Calculated quantities: elastic constant C12 and density. Set: 9 crystals of space group P3m1. Method: MACE-MPA-0. Program: MACE. Unlike the other quantities, the mean atomic mass requires no calculation of the crystal. It is fixed by the formula.

| crystal | mean atomic mass (u) | C12 (GPa) | density (g/cm³) |
|---|---|---|---|
| Co2CuW | 91.3 | 208.58 | 11.94 |
| Ni6Pt2Si3Ge | 74.9 | 219.62 | 10.05 |
| Ta2NbVC2 | 88.3 | 165.57 | 11.05 |
| Si7SnC8 | 25.7 | 121.49 | 3.80 |
| Mg5PbSe6 | 66.9 | 34.86 | 3.82 |
| Fe2NiMo2Si4 | 52.7 | 135.69 | 6.29 |
| AlIn3N4 | 53.4 | 91.45 | 6.02 |
| Zn2SnS3 | 57.6 | 44.95 | 4.04 |
| GaIn2P3 | 65.4 | 47.25 | 4.37 |

The highest elastic constant C12 in the table belongs to Ni6Pt2Si3Ge (219.62 GPa), the lowest to Mg5PbSe6 (34.86 GPa). The data show a tendency for a higher density to go with a higher elastic constant C12. The tendency does not hold for Zn2SnS3 compared with Si7SnC8. Although the density of Zn2SnS3 is higher (4.04 g/cm³ against 3.80 g/cm³), its elastic constant C12, 44.95 GPa, is lower than the 121.49 GPa of Si7SnC8. A close match in density between Si7SnC8 and Mg5PbSe6 (3.80 g/cm³, 3.82 g/cm³) is accompanied by a clear difference in elastic constant C12 (121.49 GPa, 34.86 GPa).